# Crystals of space group Fd-3m: density and mean nearest-neighbour distance

The following table gathers 9 crystals of space group Fd-3m, together with their density and mean nearest-neighbour distance as calculated at the PET-OMat-S level in UPET. Unlike the other columns, the mean atomic mass was not calculated but simply follows from the formula of each crystal.

| crystal | density (g/cm³) | mean nearest-neighbour distance (Å) | mean atomic mass (u) |
|---|---|---|---|
| Rh | 11.37 | 2.662 | 102.91 |
| Hf3N4 | 10.56 | 2.116 | 84.50 |
| FeRu | 10.09 | 2.633 | 78.46 |
| LiIn | 4.93 | 2.986 | 60.88 |
| Fe | 7.73 | 2.469 | 55.84 |
| In2Sn2O7 | 6.88 | 2.116 | 52.64 |
| AgO2 | 4.90 | 2.105 | 46.62 |
| LiGa | 4.22 | 2.697 | 38.33 |
| LiAl | 1.77 | 2.745 | 16.96 |

On the whole, the density rises along with the mean atomic mass: where the mean atomic mass is higher, the density is usually higher too. You can see an exception in LiIn and Fe: LiIn has the higher mean atomic mass of the two, 60.88 u compared with 55.84 u, and still its density (4.93 g/cm³) is lower than that of Fe (7.73 g/cm³). For LiIn, the heavier atoms are outweighed by the room they take up, with a volume per atom of 20.485 Å³ against 11.997 Å³ for Fe. Dividing mass by volume per atom then gives LiIn the lower density.